This page collects calculated band gap and effective electron mass for 9 crystals that contain cadmium. The calculations were carried out in VASP 6.6.1 at the PBEsol level.

\begin{tabular}{lrr}
\hline
crystal & band gap (eV) & electron mass (mₑ) \\
\hline
Cs3Cd2PbF9 (P-3m1) & 3.08 & 0.52 \\
RbKCd2F6 (Fm-3m) & 2.98 & 0.43 \\
Mg6Cd2SeS7 (Cm) & 2.23 & 0.22 \\
Be3CdTe2Se2 (Pm) & 1.59 & 0.18 \\
MgCd3Te4 (P-43m) & 1.06 & 0.09 \\
Cd2PbSe3 (I-4m2) & 0.90 & 0.25 \\
MgZn2CdO4 (Ima2) & 0.88 & 0.19 \\
Cd5Se4S (I-4m2) & 0.55 & 0.06 \\
Zn7CdTe4Se2S2 (Pm) & 0.37 & 0.09 \\
\hline
\end{tabular}

- The effective electron mass of Cs3Cd2PbF9, 0.52 mₑ, is the largest value in the table. At the other end, 0.06 mₑ is obtained for Cd5Se4S.
- Crystals with a larger band gap tend to have a larger effective electron mass as well.
- This does not hold for every pair. Be3CdTe2Se2 has a larger band gap than Cd2PbSe3 (1.59 eV against 0.90 eV), but a smaller effective electron mass (0.18 mₑ against 0.25 mₑ).
- Another exception is given by MgCd3Te4 and MgZn2CdO4. The larger band gap is found for MgCd3Te4 (1.06 eV against 0.88 eV), but its effective electron mass of 0.09 mₑ is smaller than the 0.19 mₑ of MgZn2CdO4.
- A mean effective electron mass of 0.12 mₑ is found for the 3 crystals that contain tellurium, compared with 0.28 mₑ for the rest.